**Crystals of three elements and their volume per atom and density of states near the Fermi level**

This section reports the volume per atom and density of states near the Fermi level of 7 crystals of three elements. The values were computed at the PBEsol level using VASP 6.6.1.

| crystal | structure | volume per atom (Å³) | DOS within 0.2 eV of the Fermi level (states/eV per atom) |
|---|---|---|---|
| CoNiS2 | P-3m1 | 12.36 | 0.86 |
| TaInS2 | P6_3/mmc | 20.35 | 0.36 |
| Li2ZnIr | F-43m | 12.97 | 0.31 |
| HfTa4C5 | R-3m | 11.18 | 0.27 |
| Sr2Al5Ga3 | P2 | 21.16 | 0.24 |
| B3SbN2 | P3m1 | 9.91 | 0.17 |
| Ga3AsN2 | I-4m2 | 14.55 | 0.09 |

The density of states near the Fermi level and the volume per atom appear to vary independently of each other within this set. The volume per atom ranges from 9.91 Å³ for B3SbN2 to 21.16 Å³ for Sr2Al5Ga3.